In this table you will find 18 point defects in crystals that contain tin. I computed their outward shift of the neighbours, maximum shift of a host atom and defect formation energy with MACE-MPA-0, running MACE 0.3.16.

| crystal | crystal structure | defect | mean outward shift of neighbours (Å) | max. shift of a host atom (Å) | defect formation energy (eV) |
|---|---|---|---|---|---|
| Si3Sn | R3m | Si vacancy (next to 3 Si and 1 Sn), cell of 27 atoms | -0.48 | 2.212 | 1.383 |
| CdSnO3 | C2/m | O vacancy (next to 1 Cd and 2 Sn), cell of 29 atoms | -0.23 | 0.980 | 3.785 |
| MgSn2O4 | Imma | O vacancy (3-fold site), cell of 27 atoms | -0.02 | 0.596 | 3.280 |
| SnSiO4 | I4_1/amd | Si-on-Sn antisite, cell of 36 atoms | -0.01 | 0.427 | 0.128 |
| Hf2SiSnO8 | I-4m2 | Hf vacancy (8-fold site), cell of 23 atoms | 0.26 | 0.423 | 17.160 |
| Si3SnPbC3 | – | Si-on-C antisite (site 2 of 3), sheet, cell of 32 atoms | 0.32 | 0.400 | 1.995 |
| Si8Ge3Sn | P3m1 | Si vacancy (site 6 of 8), cell of 35 atoms | -0.27 | 0.396 | 2.058 |
| SiGeSn2O8 | Pmmm | O vacancy (next to 1 Si), cell of 23 atoms | 0.34 | 0.355 | 3.885 |
| Tl2SnAs2S6 | P-3 | S vacancy, cell of 32 atoms | -0.20 | 0.329 | 1.022 |
| SiSn3C4 | P-43m | Si-on-Sn antisite, cell of 32 atoms | -0.22 | 0.223 | -1.385 |
| HfGe2SnO8 | I-4 | Sn-on-Ge antisite (site 1 of 2), cell of 24 atoms | 0.17 | 0.209 | 0.647 |
| Al4SnO8 | C2/m | O vacancy (next to 3 Al), cell of 25 atoms | -0.06 | 0.188 | 6.925 |
| Si4SnC5 | R3m | Sn-on-Si antisite (site 4 of 4), cell of 40 atoms | 0.17 | 0.185 | 2.576 |
| Co3Sn2S2 | R-3m | Sn vacancy (6-fold site), cell of 27 atoms | 0.14 | 0.154 | 1.741 |
| Si3GeSn2 | P3m1 | Sn-on-Ge antisite, cell of 24 atoms | 0.13 | 0.150 | 0.441 |
| LiMgPtSn | F-43m | Pt vacancy, cell of 31 atoms | -0.06 | 0.080 | 2.409 |
| Ca3SnO | Pm-3m | O vacancy, cell of 34 atoms | 0.08 | 0.077 | 6.861 |
| SnPbSe2 | P4/mmm | Pb-on-Se antisite (next to 4 Pb and 2 Sn), cell of 32 atoms | 0.05 | 0.058 | 2.210 |

At one end of the range in defect formation energy stands the Hf vacancy in Hf2SiSnO8 with 17.160 eV, at the other the Si-on-Sn antisite in SiSn3C4 with -1.385 eV. A plot of defect formation energy against outward shift of the neighbours for these crystals would show no clear trend. The defect energies refer to neutral defects, with atoms taken from or given to the pure elements.